The table lists the transverse speed of sound and elastic constant C44 of 10 crystals that contain tellurium, calculated at the PET-OMat-S+D3(BJ) level with UPET 0.3.1.

| crystal | structure | transverse speed of sound (km/s) | C44 (GPa) |
|---|---|---|---|
| Cd3HgTe3S | R3m | 1.4 | 11 |
| Zn3HgTe4 | P3m1 | 1.7 | 16 |
| Hg4Te3Se | P-43m | 1.3 | 19 |
| MgHgTe2 | R3m | 1.4 | 10 |
| Zn4TeSe2S | P-42m | 2.3 | 38 |
| Y2Ni2SiTe | R3m | 2.9 | 69 |
| MgCd2Te3 | I-4m2 | 1.5 | 16 |
| Cd6TeS5 | P31m | 1.7 | 13 |
| Cd4Te2SeS | P-42m | 1.5 | 17 |
| Zn3Te2Se | P3m1 | 2.0 | 20 |

Among the crystals considered, Y2Ni2SiTe has the highest transverse speed of sound (2.9 km/s), while Hg4Te3Se has the lowest (1.3 km/s). The transverse speed of sound generally follows the elastic constant C44, being higher in crystals whose elastic constant C44 is higher. This tendency is not without exceptions. Although Hg4Te3Se has the higher elastic constant C44 (19 GPa against 13 GPa for Cd6TeS5), its transverse speed of sound of 1.3 km/s is lower than that of Cd6TeS5, 1.7 km/s.